Formation energy, maximum zone-centre phonon frequency without LO shift and birefringence of crystals that contain cadmium

I calculated the formation energy, maximum zone-centre phonon frequency without LO shift and birefringence of 7 crystals that contain cadmium with PBEsol in the unnamed plane-wave code, and the table below lists the results.

```
crystal,formation energy (eV/atom),"max. phonon at Γ, no LO shift (cm⁻¹)","birefringence, extraordinary less ordinary index"
Cd2SiO4 (I4/mmm),-1.657,791,-0.039
CdTiO3 (R-3),-2.345,676,-0.160
LiCdAgSiS4 (I-4),-0.736,512,-0.049
Ca2CdO3 (P-3m1),-2.400,490,-0.039
Ba4CdO5 (I4/m),-2.242,337,-0.018
Zn3CdS4 (P-43m),-0.769,319,0.000
Mg5CdTe6 (P31m),-0.751,258,0.023
```

There is a tendency for the maximum zone-centre phonon frequency without LO shift to be lower in crystals whose birefringence is higher, but it does not hold for every pair. Cd2SiO4 does not fit this: its birefringence is higher than that of LiCdAgSiS4 (-0.039 against -0.049), yet its maximum zone-centre phonon frequency without LO shift is higher (791 cm⁻¹ against 512 cm⁻¹).